A survey of crystals of three elements: computed density, maximum zone-centre phonon frequency without LO shift, mean nearest-neighbour distance and minimum optical phonon frequency

The following table reports calculated values of the density, maximum zone-centre phonon frequency without LO shift, mean nearest-neighbour distance and minimum optical phonon frequency for 7 crystals of three elements, obtained at the PBE+D3(BJ)-ATM level in the unnamed plane-wave code.

```json
[
  {"crystal": "LiScS2", "structure": "R-3m", "density (g/cm³)": 2.813, "max. phonon at Γ, no LO shift (cm⁻¹)": 370, "mean nearest-neighbour distance (Å)": 2.5702, "min. optical phonon at Γ (cm⁻¹)": 199},
  {"crystal": "ScInN2", "structure": "P4/mmm", "density (g/cm³)": 6.471, "max. phonon at Γ, no LO shift (cm⁻¹)": 509, "mean nearest-neighbour distance (Å)": 2.2839, "min. optical phonon at Γ (cm⁻¹)": 150},
  {"crystal": "Y2InN3", "structure": "P-3m1", "density (g/cm³)": 6.680, "max. phonon at Γ, no LO shift (cm⁻¹)": 560, "mean nearest-neighbour distance (Å)": 2.3949, "min. optical phonon at Γ (cm⁻¹)": 95},
  {"crystal": "ZrSnO3", "structure": "R3m", "density (g/cm³)": 5.817, "max. phonon at Γ, no LO shift (cm⁻¹)": 572, "mean nearest-neighbour distance (Å)": 2.0704, "min. optical phonon at Γ (cm⁻¹)": 135},
  {"crystal": "GaPO4", "structure": "I-4", "density (g/cm³)": 3.080, "max. phonon at Γ, no LO shift (cm⁻¹)": 1015, "mean nearest-neighbour distance (Å)": 1.5981, "min. optical phonon at Γ (cm⁻¹)": 139},
  {"crystal": "AlPO4", "structure": "I-4", "density (g/cm³)": 2.230, "max. phonon at Γ, no LO shift (cm⁻¹)": 1066, "mean nearest-neighbour distance (Å)": 1.5765, "min. optical phonon at Γ (cm⁻¹)": 134},
  {"crystal": "BPO4", "structure": "I-4", "density (g/cm³)": 2.755, "max. phonon at Γ, no LO shift (cm⁻¹)": 1083, "mean nearest-neighbour distance (Å)": 1.4831, "min. optical phonon at Γ (cm⁻¹)": 231}
]
```

BPO4 has the smallest mean nearest-neighbour distance in the table, 1.4831 Å, whereas that of LiScS2, 2.5702 Å, is the largest. The data suggest that the maximum zone-centre phonon frequency without LO shift is generally lower in crystals whose mean nearest-neighbour distance is larger. One departure from the trend concerns Y2InN3 and ScInN2. Although the mean nearest-neighbour distance of Y2InN3 is larger, at 2.3949 Å compared with 2.2839 Å, its maximum zone-centre phonon frequency without LO shift is higher, 560 cm⁻¹ against 509 cm⁻¹.